For 6 films that contain cobalt, the density of states near the Fermi level, maximum atomic spin moment and work function were computed with RPBE using VASP 6.6.1, and the results are collected in the following table. All structures were relaxed beforehand with PBE, and these geometries were kept for the present calculations.

<table>
<tr><th>crystal</th><th>crystal structure</th><th>film</th><th>DOS within 0.2 eV of the Fermi level (states/eV per atom)</th><th>max. spin moment of an atom (μB)</th><th>work function (eV)</th></tr>
<tr><td>CoRh(11-20)</td><td>WC type</td><td>8.0 Å</td><td>1.33</td><td>2.091</td><td>4.23</td></tr>
<tr><td>Co2PdPt(110)</td><td>Pmmm</td><td>8.7 Å</td><td>1.26</td><td>1.991</td><td>4.86</td></tr>
<tr><td>Co2Rh(10-10)</td><td>CdI2 type</td><td>11.3 Å</td><td>1.29</td><td>1.955</td><td>4.44</td></tr>
<tr><td>CoAg(11-20)</td><td>WC type</td><td>4.1 Å</td><td>0.94</td><td>1.946</td><td>4.19</td></tr>
<tr><td>CoCu2(001)</td><td>I4/mmm</td><td>11.2 Å</td><td>0.90</td><td>1.688</td><td>4.35</td></tr>
<tr><td>SrCo2As2(101)</td><td>I4/mmm</td><td>11.3 Å</td><td>0.79</td><td>0.000</td><td>4.11</td></tr>
</table>

In general, the maximum atomic spin moment is larger where the density of states near the Fermi level is higher. This does not hold for Co2Rh(10-10) compared with Co2PdPt(110). With a higher density of states near the Fermi level, 1.29 states/eV per atom versus 1.26 states/eV per atom, Co2Rh(10-10) nonetheless has a smaller maximum atomic spin moment, 1.955 μB versus 1.991 μB.